Unnamed-code calculations with r2SCAN supplied the density, density of states near the Fermi level and formation energy of the 12 crystals of space group Pmmm tabulated below.

| crystal | density (g/cm³) | DOS within 0.2 eV of the Fermi level (states/eV per atom) | formation energy (eV/atom) |
|---|---|---|---|
| AgPtW3Mo3 | 15.170 | 0.62 | 0.250 |
| Hf3VN4 | 11.930 | 0.23 | -1.746 |
| Ti2AlGa | 5.078 | 0.71 | -0.496 |
| Cu3Pt | 12.771 | 0.33 | -0.117 |
| Ti3NbSi4 | 4.908 | 0.58 | -0.484 |
| Nb3AgPtW3 | 14.107 | 0.92 | 0.108 |
| Ag3Pt | 12.928 | 0.31 | -0.018 |
| TiCu2Mo | 8.222 | 1.01 | 0.093 |
| ZrHfTi2Si4 | 6.178 | 0.49 | -0.488 |
| Ti3MoN4 | 6.381 | 0.50 | -1.524 |
| NiAgPd4Sn2 | 10.873 | 0.44 | -0.300 |
| Na3InO2 | 3.507 | 0.21 | -1.028 |

AgPtW3Mo3 shows the highest formation energy in the table (0.250 eV/atom), while Hf3VN4 shows the lowest (-1.746 eV/atom). In most cases, a crystal whose formation energy is higher also has a higher density. Compared with Hf3VN4, Ti3NbSi4 has a higher formation energy, -0.484 eV/atom against -1.746 eV/atom. Even so, its density of 4.908 g/cm³ is lower than that of Hf3VN4, 11.930 g/cm³. Among the 4 crystals that contain platinum, the formation energy averages 0.056 eV/atom. The remaining crystals average -0.747 eV/atom. Whether each of these crystals can actually be made is not shown by such calculations. Some of them exist only on paper.